# Computed change in volume per atom and distance to the site's neighbours for a set of point defects in crystals that contain nitrogen

For each of the 9 point defects in crystals that contain nitrogen below, the change in volume per atom and distance to the site's neighbours were calculated with PET-OMat-S, using UPET 0.3.1.

```
crystal,crystal structure,defect,change in volume (%),mean distance to neighbours (Å)
Zr2HfTi2N5,C2/m,16.7% Ta,-0.899,2.2186
Ti2CN,R-3m,14.3% O,-0.122,2.2204
TaNbN2,Pmm2,25% C,1.127,2.2445
Ni2Cu2N,P4/mmm,25% Al,1.226,1.9395
GaIn3N4,P3m1,25% C,1.515,2.2131
ZrTi2Cr2N5,R3m,20% C,1.534,2.2012
HfSi2N4,Pm,12.5% Ga,1.848,1.9272
TiMoN2,P-6m2,12.5% Sn,2.009,2.1126
InAlN2,R3m,25% C,3.473,2.0992
```

The largest change in volume per atom here belongs to InAlN2 with 25% C (3.473 %), and the smallest to Zr2HfTi2N5 with 16.7% Ta (−0.899 %). As a rule, though not always, a larger distance to the site's neighbours comes with a smaller change in volume per atom.

The tendency does not hold for TaNbN2 with 25% C and Zr2HfTi2N5 with 16.7% Ta. Although TaNbN2 with 25% C has a larger distance to the site's neighbours (2.2445 Å, against 2.2186 Å for Zr2HfTi2N5 with 16.7% Ta), its change in volume per atom of 1.127 % is larger than the −0.899 % of Zr2HfTi2N5 with 16.7% Ta. Another exception is ZrTi2Cr2N5 with 20% C, whose distance to the site's neighbours of 2.2012 Å is larger than the 1.9395 Å of Ni2Cu2N with 25% Al, while its change in volume per atom of 1.534 % is nonetheless larger than that of Ni2Cu2N with 25% Al, which is 1.226 %. The distance to the site's neighbours of Zr2HfTi2N5 with 16.7% Ta, 2.2186 Å, is close to that of GaIn3N4 with 25% C, 2.2131 Å. Their change in volume per atom, however, is quite different, at −0.899 % and 1.515 %.